# Results for crystals of space group Cmmm, minimum optical phonon frequency and Poisson's ratio

Here are calculated values for 11 crystals of space group Cmmm, covering minimum optical phonon frequency and Poisson's ratio, obtained with PET-OMAD-S using UPET 0.3.1.

```
crystal    min. optical phonon at Γ (cm⁻¹)  Poisson's ratio
LaYPt4Si4                            49.61            0.398
BaLaAl8                              57.49            0.367
BaHfInSi2                            27.22            0.336
Cd2SnPbS4                            29.54            0.322
ZrNb7N8                            −225.71            0.294
Na3BiSe4                             44.58            0.289
BaNaAl8                              71.75            0.279
Hf2AlGa                              55.04            0.270
ZrHf2NbN4                            61.73            0.269
Ti4Al3Ga                            144.64            0.262
ScAlGa2N4                           141.68            0.238
```

The Poisson's ratio spans from 0.238 for ScAlGa2N4 up to 0.398 for LaYPt4Si4. Crystals with a higher Poisson's ratio tend to have a lower minimum optical phonon frequency, though the trend is not strict. The trend breaks for LaYPt4Si4 relative to ZrNb7N8, where a higher Poisson's ratio (0.398 rather than 0.294) comes with a minimum optical phonon frequency that is higher, namely 49.61 cm⁻¹ rather than −225.71 cm⁻¹. BaLaAl8 versus Na3BiSe4 breaks the pattern too. Although BaLaAl8 is the one with the higher Poisson's ratio (0.367, where Na3BiSe4 has 0.289), its minimum optical phonon frequency is higher, with 57.49 cm⁻¹ for BaLaAl8 compared with 44.58 cm⁻¹ for Na3BiSe4. Averaged over the 3 entries that contain gallium, the Poisson's ratio is 0.257, while the remaining crystals average 0.319.

As for the phonon table, the negative frequencies are imaginary ones written with a minus sign. Their presence means this form of the structure is not stable.